Computed mean nearest-neighbour distance, Fermi velocity and net spin moment per atom for crystals that contain holmium

For 8 crystals that contain holmium we calculated the mean nearest-neighbour distance, Fermi velocity and net spin moment per atom with r2SCAN, using VASP. The results are collected in the table below. Note for newcomers: the mean atomic mass column comes from the chemical formula, not from the calculations.

| crystal | structure | mean nearest-neighbour distance (Å) | mean Fermi velocity (×10⁵ m/s) | net moment per atom (μB) | mean atomic mass (u) |
|---|---|---|---|---|---|
| HoSe | rock salt | 2.8851 | 1.5 | 1.79 | 121.95 |
| HoAs | rock salt | 2.8955 | 1.6 | 2.00 | 119.93 |
| HoB2 | P6/mmm | 2.1574 | 5.7 | 1.32 | 62.18 |
| HoSb | rock salt | 3.0998 | 1.2 | 1.98 | 143.34 |
| HoPtSb | half-Heusler | 2.8554 | 0.9 | 1.26 | 160.59 |
| HoS | rock salt | 2.7597 | 1.8 | 1.80 | 98.50 |
| HoTe | rock salt | 3.0987 | 1.3 | 1.79 | 146.26 |
| HoBi | rock salt | 3.1633 | 1.1 | 1.96 | 186.95 |

- The Fermi velocity spans a range from 0.9 ×10⁵ m/s for HoPtSb up to 5.7 ×10⁵ m/s for HoB2.
- The table shows an inverse tendency between mean atomic mass and Fermi velocity. A higher mean atomic mass mostly comes with a lower Fermi velocity.
- When HoTe and HoSb are compared, the tendency is reversed: HoTe has the higher mean atomic mass, 146.26 u against 143.34 u, yet its Fermi velocity is higher, 1.3 ×10⁵ m/s against 1.2 ×10⁵ m/s.
- Take HoS 1.8 ×10⁵ m/s, HoSe 1.5 ×10⁵ m/s, HoTe 1.3 ×10⁵ m/s. Here one element steps down its group each time, and the Fermi velocity goes down every time.